## Change in volume per atom, distance to the site's neighbours and substitution energy in a set of point defects in crystals that contain vanadium

The following table holds calculated values. It gives the change in volume per atom, distance to the site's neighbours and substitution energy for 13 point defects in crystals that contain vanadium. The calculations used PBEsol in VASP.

<table>
<tr><th>crystal</th><th>crystal structure</th><th>defect</th><th>change in volume (%)</th><th>mean distance to neighbours (Å)</th><th>substitution energy (eV)</th></tr>
<tr><td>VZn2AsO7</td><td>Cm</td><td>N-doped, cell of 33 atoms</td><td>0.9</td><td>1.8184</td><td>4.7</td></tr>
<tr><td>VCr2O6</td><td>P4_2/mnm</td><td>Nb-doped, cell of 36 atoms</td><td>1.9</td><td>1.9625</td><td>-1.1</td></tr>
<tr><td>VRuCN</td><td>P3m1</td><td>W-doped, cell of 32 atoms</td><td>1.3</td><td>2.0724</td><td>1.4</td></tr>
<tr><td>VC</td><td>rock salt</td><td>Sc-doped, cell of 32 atoms</td><td>1.9</td><td>2.1384</td><td>0.3</td></tr>
<tr><td>V3B2</td><td>P4/mbm</td><td>Ti-doped, cell of 30 atoms</td><td>0.9</td><td>2.2881</td><td>0.3</td></tr>
<tr><td>VAlFe2</td><td>Heusler</td><td>Mn-doped, cell of 32 atoms</td><td>0.2</td><td>2.4406</td><td>0.4</td></tr>
<tr><td>VCoSb</td><td>half-Heusler</td><td>Ta-doped, cell of 24 atoms</td><td>1.3</td><td>2.4704</td><td>-0.1</td></tr>
<tr><td>V3Ge</td><td>Pm-3n</td><td>Si-doped, cell of 32 atoms</td><td>-0.4</td><td>2.5934</td><td>-0.5</td></tr>
<tr><td>V6GaSi</td><td>Pm-3</td><td>Cu-doped, cell of 32 atoms</td><td>-0.5</td><td>2.6206</td><td>1.2</td></tr>
<tr><td>V</td><td>bcc</td><td>Zr-doped, cell of 32 atoms</td><td>1.9</td><td>2.6808</td><td>0.9</td></tr>
<tr><td>TaV2</td><td>cubic Laves</td><td>W-doped, cell of 24 atoms</td><td>-0.7</td><td>2.9365</td><td>-0.1</td></tr>
<tr><td>ZrV2</td><td>cubic Laves</td><td>Mo-doped, cell of 24 atoms</td><td>-1.6</td><td>2.9747</td><td>-0.1</td></tr>
<tr><td>HfV2</td><td>cubic Laves</td><td>Ta-doped, cell of 24 atoms</td><td>-0.8</td><td>2.9797</td><td>-0.4</td></tr>
</table>

The table shows a tendency. The distance to the site's neighbours mostly falls as the change in volume per atom grows. Zr-doped V and N-doped VZn2AsO7 form an exception. Zr-doped V has the larger change in volume per atom of the two, with 1.9 % against 0.9 %. Its distance to the site's neighbours, however, is larger, with 2.6808 Å against 1.8184 Å. We consider neutral defects only. Each energy assumes that atoms are exchanged with the pure elements.